Table of density of states near the Fermi level and work function for films with (11-20) faces that contain gallium

This table covers 10 films with (11-20) faces that contain gallium. For each of them it gives the density of states near the Fermi level and work function. The values come from PBE calculations run in GPAW. Before these calculations, all structures were relaxed with PBEsol.

```
crystal              crystal structure                     film  DOS within 0.2 eV of the Fermi level (states/eV per atom)  work function (eV)
SrAlGa(11-20)                        –  11 Å, Al at the surface                                                       0.89                 3.6
Sr5Al3Ga5Cd2(11-20)                  –  11 Å, Cd at the surface                                                       0.72                 3.6
Sr5Al3Ga5Sn2(11-20)                  –  11 Å, Sn at the surface                                                       0.63                 3.7
Sr5Al3Ga5In2(11-20)                  –  11 Å, In at the surface                                                       0.78                 3.7
NbGaC2(11-20)                    P-3m1                    8.8 Å                                                       0.18                 4.3
LiGaSnAs2(11-20)                     –   8 Å, Ga at the surface                                                       0.26                 4.4
GaInTe2(11-20)                    R-3m                    8.5 Å                                                       0.38                 4.4
GaBSbN(11-20)                     P3m1                    5.2 Å                                                       0.14                 4.5
Al2GaCo2(11-20)                   P3m1                    6.0 Å                                                       0.93                 4.6
Be2GaCo4Ge(11-20)                 R-3m                    9.6 Å                                                       0.64                 4.6
```

No clear tendency links the work function to the density of states near the Fermi level here. The 4 crystals that contain strontium have a mean work function of 3.7 eV. The others have a mean of 4.5 eV.